Values of Debye temperature, c-axis lattice thermal conductivity at 300 K and mean nearest-neighbour distance across crystals that contain antimony

What follows are 12 crystals that contain antimony with their Debye temperature, c-axis lattice thermal conductivity at 300 K and mean nearest-neighbour distance. Every value comes from our own PBEsol calculations in VASP.

\begin{tabular}{lrrr}
\hline
crystal & elastic Debye temperature (K) & c-axis lattice thermal conductivity at 300 K (W/(m K)) & mean nearest-neighbour distance (Å) \\
\hline
BaCaLi2Sb2 (P-3m1) & 280 & 1.5 & 2.9807 \\
NaMgSb (P4/nmm) & 239 & 1.5 & 2.9796 \\
InAlSb2 (P3m1) & 229 & 9.0 & 2.7209 \\
Ga3In2Sb5 (I-4m2) & 224 & 7.3 & 2.7060 \\
AlGa2In2Sb5 (I-4m2) & 229 & 7.7 & 2.6981 \\
Al2GaInSb4 (P3m1) & 241 & 8.8 & 2.6850 \\
Al3InSb2As2 (P-4m2) & 287 & 15.9 & 2.5755 \\
Ga3InSb2As2 (P3m1) & 260 & 13.5 & 2.5584 \\
Al4Sb3P (R3m) & 312 & 14.5 & 2.5521 \\
Al4SbAs3 (I-42m) & 349 & 34.0 & 2.4869 \\
Al2InSbP2 (I-4m2) & 338 & 16.0 & 2.4716 \\
B3SbAsP (P3m1) & 643 & 86.2 & 2.0431 \\
\hline
\end{tabular}

- Of all the entries, B3SbAsP has the highest Debye temperature, at 643 K, and Ga3In2Sb5 has the lowest, at 224 K.
- There is a rough trend in the table: a higher Debye temperature mostly comes with a higher c-axis lattice thermal conductivity at 300 K.
- Take BaCaLi2Sb2 (Debye temperature 280 K, c-axis lattice thermal conductivity at 300 K 1.5 W/(m K)) and InAlSb2 (Debye temperature 229 K, c-axis lattice thermal conductivity at 300 K 9.0 W/(m K)). The first has the higher Debye temperature, but its c-axis lattice thermal conductivity at 300 K is lower, which goes against the trend.
- Averaged over the 3 crystals that contain phosphorus, the Debye temperature is 431 K, compared with 260 K for the remaining ones.